Here are 11 crystals of space group P4/mmm that contain oxygen. For each I give the volume per atom and band gap as I calculated them at the r2SCAN+SOC level with the unnamed plane-wave code.

| crystal | volume per atom (Å³) | band gap (eV) |
|---|---|---|
| Ba3ZnN2O | 22.1 | 0.6 |
| Ba2HfPbO6 | 15.1 | 0.8 |
| BaNaZr2O6 | 14.6 | 0.0 |
| BaHf2PbO6 | 14.3 | 3.1 |
| Ba2ZrTiO6 | 13.8 | 2.7 |
| WTeO6 | 13.4 | 0.2 |
| BaNaNb2O6 | 13.1 | 0.0 |
| BaNaTa2O6 | 13.0 | 0.0 |
| K2TaNbO6 | 12.7 | 2.0 |
| BaNaTi2O6 | 12.2 | 0.0 |
| Zr3HfO8 | 10.9 | 3.9 |

As far as I can tell, knowing the volume per atom of a crystal in this set tells you little about its band gap.